# Ionisation energy, electron affinity and band gap for sheets that contain sulfur

Here we look at 15 sheets that contain sulfur. Their ionisation energy, electron affinity and band gap were calculated with optB86b-vdW, using VASP 6.6.1, and are collected in the table. The structures were not relaxed with the same method: that step was done earlier with PBE+D3(BJ).

| crystal | form | ionisation energy (eV) | electron affinity (eV) | band gap (eV) |
|---|---|---|---|---|
| ZrS2 | 2 layers | 6.50 | 5.51 | 0.988 |
| Zr2HfS6 | 2 layers | 6.48 | 5.47 | 1.012 |
| ZrHfSe2S2 | 2 layers | 5.83 | 5.45 | 0.374 |
| ZrHfS4 | 2 layers | 6.47 | 5.45 | 1.023 |
| ZrHf2S6 | 2 layers | 6.47 | 5.41 | 1.061 |
| HfS2 | 5 layers | 6.39 | 5.40 | 0.985 |
| SnS2 | 2 layers | 6.85 | 5.39 | 1.455 |
| PtSnS4 | 2 layers | 6.24 | 5.02 | 1.217 |
| InS | 4 layers | 6.05 | 5.00 | 1.053 |
| Pd3P2S8 | 3 layers | 6.33 | 4.86 | 1.475 |
| MoS2 | 5 layers | 5.39 | 4.53 | 0.859 |
| TaReS4 | single layer | 5.87 | 4.52 | 1.346 |
| WMoS4 | 2 layers | 5.52 | 4.29 | 1.227 |
| GaS | 2 layers | 6.13 | 4.04 | 2.092 |
| MgAu2SiS4 | single layer | 5.44 | 3.59 | 1.850 |

Crystals with a higher ionisation energy mostly have a larger electron affinity as well. Not every pair follows this. Although Pd3P2S8 has a higher ionisation energy than ZrHfSe2S2 (6.33 eV against 5.83 eV), its electron affinity is smaller (4.86 eV against 5.45 eV). Likewise, SnS2 and ZrHfS4 do not follow the tendency. For SnS2 we find an ionisation energy of 6.85 eV and an electron affinity of 5.39 eV, for ZrHfS4 an ionisation energy of 6.47 eV and an electron affinity of 5.45 eV. So SnS2 has the higher ionisation energy, while its electron affinity is smaller.